## Sheets that contain zirconium: computed energy above the bulk, work function and mean nearest-neighbour distance

Listed below are the energy above the bulk, work function and mean nearest-neighbour distance of 8 sheets that contain zirconium. The values were calculated with the unnamed code at the rVV10 level.

```
crystal             form  energy above the bulk (J/m²)  work function (eV)  mean nearest-neighbour distance (Å)
ZrSnS4          5 layers                         0.381                 6.5                                2.591
ZrHfV2Se8   single layer                         0.434                 5.6                                2.594
ZrTaSn2Se8  single layer                         0.378                 5.6                                2.690
ZrHfTe2Se2  single layer                         0.393                 5.1                                2.778
Zr2TiWTe8       2 layers                         0.483                 4.9                                2.824
Zr2Te3Se    single layer                         0.417                 5.0                                2.848
Zr2TiTe6    single layer                         0.450                 5.0                                2.869
Zr3TiTe8    single layer                         0.387                 5.0                                2.877
```

A broad inverse correlation between mean nearest-neighbour distance and work function is observed, with a larger mean nearest-neighbour distance mostly going together with a smaller work function. An exception is provided by Zr2TiTe6 and Zr2TiWTe8: Zr2TiTe6 has the larger mean nearest-neighbour distance (2.869 Å against 2.824 Å), yet its work function is larger (5.0 eV against 4.9 eV). The upper end of the mean nearest-neighbour distance range is occupied by Zr3TiTe8 (2.877 Å) and the lower end by ZrSnS4 (2.591 Å).